For 7 crystals of space group Pnma, we calculated the density and effective electron mass with r2SCAN+rVV10, using the unnamed code. The results are collected in the table below.

```
crystal  density (g/cm³)  electron mass (mₑ)
SnS                 5.10                0.27
NaMnPO4             3.51                0.46
CO2                 1.80                0.76
Te2C                4.35                0.80
SnTeO4              5.11                1.02
AsPO4               3.79                1.21
Se2C                3.29                1.24
```

Knowing the effective electron mass of a crystal in this set says little about its density. Se2C has the largest effective electron mass in the table, at 1.24 mₑ, and SnS has the smallest effective electron mass, at 0.27 mₑ.